# Platinum-doped crystals: calculated change in volume per atom, distance to the site's neighbours and substitution energy

All values of change in volume per atom, distance to the site's neighbours and substitution energy in the table refer to 6 platinum-doped crystals and were computed with UPET at the PET-OMat-S level.

```
crystal    crystal structure                                                             defect  change in volume (%)  mean distance to neighbours (Å)  substitution energy (eV)
ThPd                    Pnma                                         Pt-doped, cell of 32 atoms                   0.0                           3.0632                     −0.92
NbAl2Ru                I-4m2                                         Pt-doped, cell of 32 atoms                   0.6                           2.8132                     −0.68
Ni3Si             Cu3Au type                                         Pt-doped, cell of 32 atoms                   1.7                           2.5466                      0.14
CoSi2                   R-3m  Pt-doped, −1% biaxial strain in the (111) plane, cell of 24 atoms                   2.8                           2.4602                      0.09
LaIrSi3                 I4mm                                         Pt-doped, cell of 25 atoms                   0.2                           2.4352                     −0.05
Li2TaNbO6                 R3                                         Pt-doped, cell of 40 atoms                   1.7                           2.2761                      6.38
```

The substitution energy is highest for Pt-doped Li2TaNbO6 (6.38 eV) and lowest for Pt-doped ThPd (−0.92 eV). In general, a larger distance to the site's neighbours goes along with a lower substitution energy in this set. Not all pairs follow the trend. For Pt-doped Ni3Si, the distance to the site's neighbours is larger than for Pt-doped LaIrSi3 (2.5466 Å against 2.4352 Å), while the substitution energy of Pt-doped Ni3Si (0.14 eV) is higher than that of Pt-doped LaIrSi3 (−0.05 eV).